### Exercise: formation energy and maximum atomic spin moment for a set of crystals that contain oxygen

Consider the following 10 crystals that contain oxygen. Their formation energy and maximum atomic spin moment were calculated using VASP 6.6.1 at the PBE+U level, and the results are given in the table.

```
crystal      structure  formation energy (eV/atom)  max. spin moment of an atom (μB)
KNiBO3      P2_12_12_1                       -2.14                               1.8
NaNbMnO4        P4_322                       -2.58                               4.6
MnIn6Si2O9       Fm-3m                       -1.94                               3.8
Co4Sb2O9         P-3c1                       -1.60                               2.7
MgMn4O9           P4/n                       -1.75                               3.8
CdCoO2            Pbam                       -1.10                               2.6
MnFeSb2O6         C2/c                       -1.71                               4.3
LiYV3O8           P3m1                       -2.77                               1.0
K3LuMn2O7     P6_3/mmc                       -2.21                               3.1
MgV2Ni2O8       P2_1/c                       -2.15                               1.8
```

Knowing the formation energy of a crystal in this table tells us little about its maximum atomic spin moment. No crystal in the table exceeds the formation energy of CdCoO2, which is -1.10 eV/atom, and none falls below that of LiYV3O8, which is -2.77 eV/atom.